Each row of the table is one of 18 films with (11-20) faces that contain nitrogen. The columns give the surface energy and electron affinity. All entries were obtained with LDA in Quantum ESPRESSO.

| crystal | crystal structure | film | surface energy (J/m²) | electron affinity (eV) |
|---|---|---|---|---|
| GaInN2(11-20) | P3m1 | 6.6 Å | 1.576 | 4.836 |
| YScAlN3(11-20) | P3m1 | 4.7 Å | 2.741 | 3.118 |
| InN(11-20) | wurtzite | 5.3 Å | 1.677 | 5.126 |
| In3As2N(11-20) | P3m1 | 6.0 Å | 0.555 | 4.765 |
| B2PN(11-20) | R3m | 7.2 Å | 0.899 | 5.100 |
| YSc2AlN4(11-20) | R3m | 7.9 Å | 2.666 | 2.924 |
| GaInAsN(11-20) | R3m | 3.6 Å | 0.146 | 4.109 |
| AlInSbN(11-20) | R3m | 7.7 Å | 0.419 | 4.660 |
| NaCNO(11-20) | R3m | 6.9 Å | 0.295 | 1.919 |
| ScGaN2(11-20) | R-3m | 6.2 Å | 2.346 | 3.227 |
| ZnSiN2(11-20) | R3m | 4.5 Å | 1.756 | 4.774 |
| ScAlN2(11-20) | R3m | 6.5 Å | 1.739 | 2.556 |
| GaAlN2(11-20) | P3m1 | 6.2 Å | 2.296 | 3.792 |
| Al2PN(11-20) | P3m1 | 5.2 Å | 0.897 | 4.188 |
| AlGaPN(11-20) | P3m1 | 6.9 Å | 0.640 | 3.808 |
| Ga3As2N(11-20) | P3m1 | 7.4 Å | 0.384 | 4.513 |
| Sc2InN3(11-20) | P3m1 | 3.4 Å | 1.632 | 2.906 |
| InAlN2(11-20) | P3m1 | 9.8 Å | 1.648 | 4.514 |

The surface energy ranges from 0.146 J/m² for GaInAsN(11-20) to 2.741 J/m² for YScAlN3(11-20). No clear tendency links the electron affinity to the surface energy here. Taken together, the 5 crystals that contain scandium average 2.225 J/m² in surface energy. The remaining crystals average 1.014 J/m².